This brief collects calculated values of outward shift of the neighbours and maximum shift of a host atom for 8 tantalum vacancies. All calculations were done with PBE in VASP 6.6.1.

```
crystal   crystal structure                                      defect  mean outward shift of neighbours (Å)  max. shift of a host atom (Å)
Ta3NbC4               Pm-3m                Ta vacancy, cell of 31 atoms                                  0.02                            0.1
ScTaO4               I4_1md                Ta vacancy, cell of 35 atoms                                  0.25                            0.7
TaNbO5                 C2/m                Ta vacancy, cell of 27 atoms                                  0.19                            0.8
MgTaNbO6             P4_2nm                Ta vacancy, cell of 35 atoms                                  0.26                            0.7
Hf2Ta3C5               R-3m  Ta vacancy (site 2 of 2), cell of 29 atoms                                  0.04                            0.1
TaRuN                P4/nmm                Ta vacancy, cell of 23 atoms                                  0.07                            0.2
HfTa3C4               Pm-3m                Ta vacancy, cell of 31 atoms                                  0.06                            0.1
TaNb3P4                Pmm2                Ta vacancy, cell of 31 atoms                                 -0.04                            0.1
```

Among these crystals, the Ta vacancy in MgTaNbO6 has the largest outward shift of the neighbours (0.26 Å) and the Ta vacancy in TaNb3P4 the smallest (-0.04 Å). On the whole, the maximum shift of a host atom and the outward shift of the neighbours rise together: a larger maximum shift of a host atom mostly goes with a larger outward shift of the neighbours. Compare the Ta vacancy in TaNbO5 with the Ta vacancy in MgTaNbO6: the maximum shift of a host atom is 0.8 Å for the Ta vacancy in TaNbO5 and 0.7 Å for the Ta vacancy in MgTaNbO6, so the Ta vacancy in TaNbO5 has the larger maximum shift of a host atom. Its outward shift of the neighbours, however, is smaller, 0.19 Å against 0.26 Å. The mean outward shift of the neighbours is 0.23 Å among the 3 crystals that contain oxygen and 0.03 Å among those that do not.